**The effective electron mass, volume per atom, minimum direct gap and effective hole mass of crystals of three elements from calculation**

The table below collects the effective electron mass, volume per atom, minimum direct gap and effective hole mass of 7 crystals of three elements, all of which were calculated at the PBE+U level with SIESTA.

```
crystal   structure  electron mass (mₑ)  volume per atom (Å³)  minimum direct gap (eV)  hole mass (mₑ)
ZrGeO4         Cmmm                 0.3                 11.64                      1.0             1.7
TiSiO4         Cmmm                 0.9                  9.52                      1.4             1.7
NbVO5        Pmn2_1                 1.5                 13.53                      2.1             2.3
NbVO5            Cm                 1.5                 13.51                      2.2             2.2
HfTiO4       Pmc2_1                 1.7                 19.07                      3.2             3.2
Nb2Pb3O8         C2                 1.0                 16.96                      3.3             1.2
MgTiO3          R3c                 1.8                 10.68                      3.6             1.8
```

Of the crystals in the table, MgTiO3 has the largest minimum direct gap, at 3.6 eV, while ZrGeO4 has the smallest, at 1.0 eV. The data suggest that the minimum direct gap is generally larger in crystals whose effective electron mass is larger. One pair that goes against it is NbVO5 (Pmn2_1) and Nb2Pb3O8. Although NbVO5 (Pmn2_1) has the larger effective electron mass, 1.5 mₑ compared with 1.0 mₑ, its minimum direct gap of 2.1 eV is smaller than the 3.3 eV of Nb2Pb3O8.